**Table of density, effective electron mass, band gap and mean nearest-neighbour distance: crystals of space group Fm-3m**

Below are density, effective electron mass, band gap and mean nearest-neighbour distance of 9 crystals of space group Fm-3m, all computed with PBE in VASP.

| crystal | density (g/cm³) | electron mass (mₑ) | band gap (eV) | mean nearest-neighbour distance (Å) |
|---|---|---|---|---|
| MnZn6O8 | 5.974 | 0.24 | 1.1 | 2.049 |
| NaLaZr2O6 | 5.147 | 2.83 | 2.5 | 2.242 |
| SrCaZr2O6 | 4.698 | 0.52 | 3.3 | 2.250 |
| AsF3 | 5.449 | 0.45 | 2.2 | 2.355 |
| LiPb2IO6 | 8.110 | 0.88 | 2.3 | 2.118 |
| Na3Sb | 2.969 | 0.04 | 0.4 | 3.260 |
| YPb2BiO6 | 8.478 | 0.33 | 1.9 | 2.293 |
| Rb2SnCl6 | 2.947 | 0.58 | 2.5 | 2.742 |
| Ca6BiSbN2 | 4.243 | 0.15 | 0.4 | 2.650 |

The largest effective electron mass belongs to NaLaZr2O6 (2.83 mₑ), the smallest to Na3Sb (0.04 mₑ). As effective electron mass rises, band gap mostly rises too. LiPb2IO6 and SrCaZr2O6 break the pattern. The effective electron mass of LiPb2IO6 is larger (0.88 mₑ against 0.52 mₑ), but its band gap is smaller (2.3 eV against 3.3 eV).

With PBE, volumes tend to come out slightly too large and densities slightly too low.